Density, mean nearest-neighbour distance and minimum direct gap of crystals that contain aluminium

For 19 crystals that contain aluminium, we calculated the density, mean nearest-neighbour distance and minimum direct gap. The calculations used r2SCAN and were carried out in VASP.

| crystal | structure | density (g/cm³) | mean nearest-neighbour distance (Å) | minimum direct gap (eV) |
|---|---|---|---|---|
| AlGaIn2Sb4 | Pmm2 | 5.3 | 2.7186 | 0.44 |
| Al4SbAs3 | R3m | 3.9 | 2.4804 | 1.20 |
| Al3InSbP3 | Pmm2 | 3.6 | 2.4482 | 1.25 |
| Al4In2As3P3 | Cm | 3.9 | 2.4298 | 2.12 |
| AlInS3 | R-3 | 4.0 | 2.4293 | 2.26 |
| AlGa3S6 | R3 | 4.0 | 2.3829 | 1.77 |
| Al2GaInP4 | R3m | 3.5 | 2.3827 | 1.68 |
| Al5AsP4 | I-4 | 2.6 | 2.3776 | 2.30 |
| Al6GaAs6N | Cm | 4.0 | 2.2942 | 1.10 |
| BaAlSiH | P3m1 | 3.8 | 2.1407 | 1.41 |
| Hf2Al3C2N3 | Imm2 | 8.1 | 2.1129 | 0.55 |
| Al4InN5 | R-3m | 5.3 | 2.0643 | 3.85 |
| YAl2N3 | P2_1/m | 4.7 | 2.0196 | 1.98 |
| LuAl2BiO6 | Fm-3m | 8.7 | 2.0039 | 3.08 |
| SrAl2B2S7 | R32 | 2.0 | 1.9919 | 2.91 |
| Al2GaInN4 | Cm | 5.1 | 1.9263 | 2.35 |
| ScAl2GaN4 | Cm | 4.0 | 1.9194 | 3.80 |
| MgHfAl2O6 | R32 | 6.3 | 1.9007 | 4.51 |
| SrAl2B2O7 | R32 | 2.7 | 1.5480 | 5.28 |

At the top of the minimum direct gap scale sits SrAl2B2O7, with 5.28 eV. At the bottom sits AlGaIn2Sb4, with 0.44 eV. In most cases, the crystals with the larger mean nearest-neighbour distance show the smaller minimum direct gap. Compare Al4In2As3P3 with Hf2Al3C2N3. The mean nearest-neighbour distance is 2.4298 Å for Al4In2As3P3 and 2.1129 Å for Hf2Al3C2N3. The minimum direct gap is 2.12 eV for Al4In2As3P3 and 0.55 eV for Hf2Al3C2N3. So Al4In2As3P3 has the larger mean nearest-neighbour distance but the larger minimum direct gap. AlInS3 and BaAlSiH likewise do not fit. The mean nearest-neighbour distance of AlInS3 (2.4293 Å) is larger than that of BaAlSiH (2.1407 Å). The minimum direct gap of AlInS3 (2.26 eV) is nevertheless larger than that of BaAlSiH (1.41 eV). The 3 crystals that contain oxygen have a mean minimum direct gap of 4.29 eV. The others average 1.94 eV.